The following values of band gap, ionisation energy and electron affinity for 13 films with (11-20) faces that contain arsenic are calculated, not measured. The calculations used PBE0@PBE as implemented in GPAW 26.7.0. These calculations start from structures that had already been relaxed with PBEsol.

| crystal | crystal structure | film | band gap (eV) | ionisation energy (eV) | electron affinity (eV) |
|---|---|---|---|---|---|
| AlBAs2(11-20) | R3m | 5.5 Å | 1.6 | 5.01 | 3.4 |
| AlGa2AsP2(11-20) | P3m1 | 5.9 Å | 1.7 | 6.15 | 4.5 |
| In2AsP(11-20) | R3m | 6.3 Å | 1.7 | 5.72 | 4.1 |
| K4ZnAs2(11-20) | R-3m | 5.7 Å | 1.7 | 2.91 | 1.2 |
| Al2SbAs(11-20) | P3m1 | 6.3 Å | 1.8 | 5.79 | 4.0 |
| AlGaSbAs(11-20) | R3m | 8.3 Å | 2.0 | 5.54 | 3.5 |
| Ga3As2P(11-20) | P3m1 | 9.9 Å | 2.1 | 5.81 | 3.7 |
| Al2InAsP2(11-20) | P3m1 | 10.0 Å | 2.3 | 6.22 | 3.9 |
| Ga2AsP(11-20) | R3m | 7.8 Å | 2.4 | 5.87 | 3.5 |
| AlTlAsP(11-20) | P3m1 | 8.2 Å | 2.4 | 6.02 | 3.6 |
| Ga5In3As2N10(11-20) | – | 8 Å, As at the surface | 2.8 | 6.06 | 3.3 |
| AlAs(11-20) | wurtzite | 8.0 Å | 3.0 | 6.28 | 3.3 |
| Al2GaAs2P(11-20) | P3m1 | 4.0 Å | 3.3 | 6.38 | 3.1 |

Al2GaAs2P(11-20) has the highest ionisation energy in the table, at 6.38 eV, while K4ZnAs2(11-20) has the lowest, at 2.91 eV. As a rule, though not always, a higher ionisation energy comes with a larger band gap. The tendency does not hold for AlGa2AsP2(11-20) and Ga3As2P(11-20). Although AlGa2AsP2(11-20) has a higher ionisation energy (6.15 eV, against 5.81 eV for Ga3As2P(11-20)), its band gap of 1.7 eV is smaller than the 2.1 eV of Ga3As2P(11-20). Although the ionisation energy is nearly equal for Al2InAsP2(11-20) and AlAs(11-20) (6.22 eV against 6.28 eV), their band gap differs markedly: 2.3 eV against 3.0 eV.